**Crystals that contain cadmium and their calculated band gaps**

For this part of the work we calculated the band gaps of 10 crystals that contain cadmium, using PBE as implemented in SIESTA 5.4.2, and the results are collected in the table below. The structures used here were relaxed beforehand with PBEsol. The column for mean atomic mass is derived from the formulas alone and required no calculation.

| crystal | structure | mean atomic mass (u) | band gap (eV) |
|---|---|---|---|
| Li2Cd2Pd3Pt9 | Fmm2 | 144.60 | 0.000 |
| CaCdPb | P-62m | 119.90 | 0.000 |
| MnAlCd2 | Heusler | 76.69 | 0.000 |
| CaZrCd4Sb4 | P2/m | 106.80 | 0.000 |
| RbCd4As3 | R-3m | 94.98 | 0.000 |
| MgCd3Te2S2 | R3m | 85.11 | 0.285 |
| CdSe2 | Pa-3 | 90.12 | 0.765 |
| Mg2Zn3CdO6 | Cm | 37.76 | 1.056 |
| Zn4CdSe5 | I-4m2 | 76.88 | 1.330 |
| CdZnS2 | R3m | 60.48 | 1.575 |

Although the mean atomic mass of MnAlCd2 (76.69 u) is very close to that of Zn4CdSe5 (76.88 u), the two differ clearly in band gap, with 0.000 eV against 1.330 eV. On the whole, crystals with a higher mean atomic mass tend to have a smaller band gap, although the trend is not without exceptions. The comparison between CdSe2 and MnAlCd2 runs the other way. Although the mean atomic mass of CdSe2 is higher, at 90.12 u against 76.69 u, its band gap is larger, at 0.765 eV against 0.000 eV. On average, the band gap is 1.320 eV among the 3 crystals that contain zinc, compared with 0.150 eV among the rest of the table.